**Calculated formation energy, density and lattice parameter a of crystals of space group R3m that contain carbon**

The following table gathers 14 crystals of space group R3m that contain carbon, together with their formation energy, density and lattice parameter a as calculated at the rev-vdW-DF2 level in VASP 6.6.1. Unlike the other columns, the mean atomic mass was not calculated but simply follows from the formula of each crystal.

```json
[
  {"crystal": "Nb2GaC", "formation energy (eV/atom)": -0.56, "mean atomic mass (u)": 66.9, "density (g/cm³)": 7.659, "a (Å)": 3.13},
  {"crystal": "Ti4GeC2", "formation energy (eV/atom)": -0.33, "mean atomic mass (u)": 41.2, "density (g/cm³)": 4.627, "a (Å)": 3.18},
  {"crystal": "Si4SnPbC4", "formation energy (eV/atom)": -0.07, "mean atomic mass (u)": 48.6, "density (g/cm³)": 5.692, "a (Å)": 3.13},
  {"crystal": "Zr2Si3GeC4", "formation energy (eV/atom)": -0.06, "mean atomic mass (u)": 38.7, "density (g/cm³)": 4.660, "a (Å)": 3.18},
  {"crystal": "Si4GeC3", "formation energy (eV/atom)": 0.03, "mean atomic mass (u)": 27.6, "density (g/cm³)": 3.409, "a (Å)": 3.05},
  {"crystal": "NbSi6Ge2C5", "formation energy (eV/atom)": 0.13, "mean atomic mass (u)": 33.3, "density (g/cm³)": 4.098, "a (Å)": 3.12},
  {"crystal": "Si3Ge2PbC2", "formation energy (eV/atom)": 0.21, "mean atomic mass (u)": 57.6, "density (g/cm³)": 5.750, "a (Å)": 3.19},
  {"crystal": "Si2SnC", "formation energy (eV/atom)": 0.24, "mean atomic mass (u)": 46.7, "density (g/cm³)": 4.549, "a (Å)": 3.09},
  {"crystal": "HfSi4Ge4C", "formation energy (eV/atom)": 0.28, "mean atomic mass (u)": 59.3, "density (g/cm³)": 5.045, "a (Å)": 3.73},
  {"crystal": "Ti2Si3C5", "formation energy (eV/atom)": 0.29, "mean atomic mass (u)": 24.0, "density (g/cm³)": 3.480, "a (Å)": 2.98},
  {"crystal": "SiGe6C3", "formation energy (eV/atom)": 0.36, "mean atomic mass (u)": 50.0, "density (g/cm³)": 5.162, "a (Å)": 3.12},
  {"crystal": "BeGeTeC", "formation energy (eV/atom)": 0.64, "mean atomic mass (u)": 55.3, "density (g/cm³)": 5.483, "a (Å)": 3.14},
  {"crystal": "Au4GeC2", "formation energy (eV/atom)": 1.16, "mean atomic mass (u)": 126.4, "density (g/cm³)": 13.114, "a (Å)": 3.21},
  {"crystal": "SnC", "formation energy (eV/atom)": 1.21, "mean atomic mass (u)": 65.4, "density (g/cm³)": 6.241, "a (Å)": 3.57}
]
```

The lattice parameter a ranges from 2.98 Å for Ti2Si3C5 up to 3.73 Å for HfSi4Ge4C. On the whole, the mean atomic mass rises along with the lattice parameter a: where the lattice parameter a is larger, the mean atomic mass is usually higher too. Contrary to this tendency, Zr2Si3GeC4 has a larger lattice parameter a than SiGe6C3 (3.18 Å against 3.12 Å), while its mean atomic mass is lower (38.7 u against 50.0 u). In lattice parameter a, Si3Ge2PbC2 and Au4GeC2 hardly differ (3.19 Å against 3.21 Å). In mean atomic mass, however, they do: 57.6 u for Si3Ge2PbC2, 126.4 u for Au4GeC2.